### Computed lattice parameter b, lattice parameter c and net spin moment per atom for a set of crystals of space group Fddd that contain silicon

This table lists 8 crystals of space group Fddd that contain silicon together with their lattice parameter b, lattice parameter c and net spin moment per atom, each computed with PBE+U as implemented in VASP.

```
crystal      b (Å)   c (Å)  net moment per atom (μB)
EuOs2Si2    10.188  12.680                       1.4
Eu4MgSi2N6  10.502  19.762                       2.2
Eu2MgSi2B   14.002  18.417                       2.4
BaEuCuSi3   14.356  19.054                       0.0
BaGdAuSi3   14.513  18.162                       1.3
Eu2AgSi3    14.656  18.064                       2.4
Eu2CdSi3    14.755  18.360                       2.4
Gd2TlSi3    15.979  16.324                       0.0
```

Values of the lattice parameter c range from 12.680 Å for EuOs2Si2 to 19.762 Å for Eu4MgSi2N6. Within this set, the lattice parameter c shows no evident dependence on the lattice parameter b.

Whether all of these crystals can actually be prepared is not addressed by calculations of this type, and several exist only in theory.